This table holds the volume per atom, density and formation energy of 8 crystals of space group R3m. The numbers come from r2SCAN+rVV10 calculations run in VASP 6.6.1.

| crystal | volume per atom (Å³) | density (g/cm³) | formation energy (eV/atom) |
|---|---|---|---|
| K4CdAsP | 36.5 | 2.4 | -0.49 |
| BN | 8.7 | 2.4 | -1.45 |
| InBSbAs | 21.5 | 6.2 | 0.11 |
| GeSb2Se4 | 26.0 | 5.8 | -0.23 |
| Ge2BiSbSe5 | 26.1 | 6.2 | -0.25 |
| ScGe2BiS5 | 22.8 | 4.5 | -0.82 |
| Sb2Te2S | 29.6 | 6.0 | -0.16 |
| Mo4TeS7 | 19.2 | 5.3 | -0.95 |

Crystals with a higher formation energy tend to have a higher density as well. The trend is not strict. For K4CdAsP the formation energy is -0.49 eV/atom, for Mo4TeS7 it is -0.95 eV/atom. So K4CdAsP has the higher formation energy. But the density of K4CdAsP (2.4 g/cm³) is lower than that of Mo4TeS7 (5.3 g/cm³).